For 10 crystals of four elements, the net spin moment per atom and band gap on the k-point mesh given in the table were obtained from r2SCAN calculations performed with VASP 6.6.1. Prior to these calculations, all structures were relaxed with PBE+U. A gap below 0.1 eV counts as zero.

| crystal | net moment per atom (μB) | gap on the k-point mesh (eV) |
|---|---|---|
| Ti7Cr2Ag2O19 (C2/m) | 0.133 | 0.0 |
| NaCr4AgO8 (Pmmn) | 0.714 | 0.0 |
| RbNa2NiO3 (Pmmn) | 0.000 | 0.0 |
| Fe2NiBi3O9 (C2/m) | 0.000 | 0.0 |
| Mn2InAgO6 (C2/c) | 0.000 | 0.4 |
| VSeO4F (C2/c) | 0.286 | 0.7 |
| KVZnF7 (Cmcm) | 0.100 | 0.8 |
| CsVOF3 (Pbam) | 0.167 | 1.6 |
| SrAl2Fe2O7 (C2/c) | 0.000 | 2.5 |
| Ca8MnSi2O14 (C2) | 0.120 | 2.6 |

The net spin moment per atom does not follow the band gap on the k-point mesh in any evident way across this set.